The table below lists the effective electron mass and minimum direct gap of 7 crystals that contain silicon, as they were calculated with LDA in VASP.

```
crystal             electron mass (mₑ)  minimum direct gap (eV)
SiCO4 (P-6m2)                      0.7                     5.39
SiGeSn2N4 (Pmc2_1)                 0.3                     1.23
MgSiN2 (Pna2_1)                    0.4                     4.74
SiGeSn2O8 (Cmm2)                   0.3                     1.70
SnSiO4 (P-6m2)                     0.6                     2.93
Si2GeO6 (C2)                       0.5                     4.91
HfSi4GeN8 (R3m)                    0.4                     1.46
```

- The minimum direct gap ranged from 1.23 eV for SiGeSn2N4 to 5.39 eV for SiCO4.
- Where the effective electron mass was larger, the minimum direct gap was mostly larger too.
- An exception was found in SnSiO4 and MgSiN2. Although the effective electron mass was larger for SnSiO4 (0.6 mₑ) than for MgSiN2 (0.4 mₑ), the minimum direct gap of SnSiO4 was smaller: 2.93 eV against 4.74 eV.
- Crystals that contain tin, of which there were 3, had a mean minimum direct gap of 1.95 eV, compared with 4.12 eV for all others.

Calculations of this kind did not show whether all of these crystals could be made, and some of them existed only on paper.